The table below lists the shear modulus, minimum direct gap and bulk modulus of 9 crystals of space group P-6m2, all of which were calculated with r2SCAN+rVV10 in the unnamed code.

| crystal | shear modulus (GPa) | minimum direct gap (eV) | bulk modulus (GPa) |
|---|---|---|---|
| BN | 101.45 | 5.1 | 146.01 |
| Y2ScAlO6 | 79.68 | 3.6 | 177.12 |
| ScAlGa2O6 | 58.86 | 3.3 | 203.02 |
| AlN | 54.28 | 2.4 | 108.03 |
| GaN | 48.99 | 2.1 | 101.46 |
| BP | 46.83 | 1.0 | 70.59 |
| CrMoS4 | 38.53 | 0.7 | 56.02 |
| W3MoSe8 | 37.11 | 1.3 | 51.15 |
| RbPb2AsBr2 | 13.81 | 0.4 | 31.80 |

At 5.1 eV, the minimum direct gap of BN is the largest in the table, whereas RbPb2AsBr2 has the smallest minimum direct gap, with 0.4 eV. Crystals with a larger minimum direct gap tend to have a higher shear modulus as well, although this is a general tendency and not a strict rule.

W3MoSe8 does not follow this trend, however: its minimum direct gap is larger than that of BP (1.3 eV against 1.0 eV), yet its shear modulus, 37.11 GPa, is lower than the 46.83 GPa of BP. The 3 crystals that contain nitrogen have a mean minimum direct gap of 3.2 eV, compared with 1.7 eV for the rest. In the series BN 5.1 eV, AlN 2.4 eV, GaN 2.1 eV, only one element changes as it moves down a group of the periodic table, and the minimum direct gap falls at each step.